The table lists elastic constant C12 and shear modulus for 10 crystals that contain silicon, calculated with rigid-ion Morse in LAMMPS 22 Jul 2025.

| crystal | structure | C12 (GPa) | shear modulus (GPa) |
|---|---|---|---|
| ZrSiGeSnO8 | I-4 | 247.7 | 88 |
| Ca2SiGeO6 | Fm-3m | 183.9 | 115 |
| MgSiO3 | R32 | 177.6 | 75 |
| MgZn3Si2Sn2O12 | R3 | 139.1 | 68 |
| Mg3ZnSi2Sn2O12 | R3 | 139.0 | 71 |
| Mg2SiO4 | spinel | 124.1 | 99 |
| Zn4SiGeO8 | I-4 | 109.5 | 41 |
| TiSiO4 | F-43m | 96.5 | 34 |
| BaSi3GeO9 | P-6c2 | 57.6 | 58 |
| SiO2 | R32 | 35.2 | 23 |

The elastic constant C12 ranges from 35.2 GPa for SiO2 to 247.7 GPa for ZrSiGeSnO8. In most pairs of crystals, the one with the higher elastic constant C12 also has the higher shear modulus. The comparison of MgSiO3 with Mg2SiO4 runs against the tendency: the elastic constant C12 of MgSiO3 is higher (177.6 GPa against 124.1 GPa), whereas its shear modulus is lower (75 GPa against 99 GPa). Separating the table into crystals that contain tin and those that do not gives mean elastic constants C12 of 175.3 GPa for the 3 in the first group and 112.1 GPa for the rest.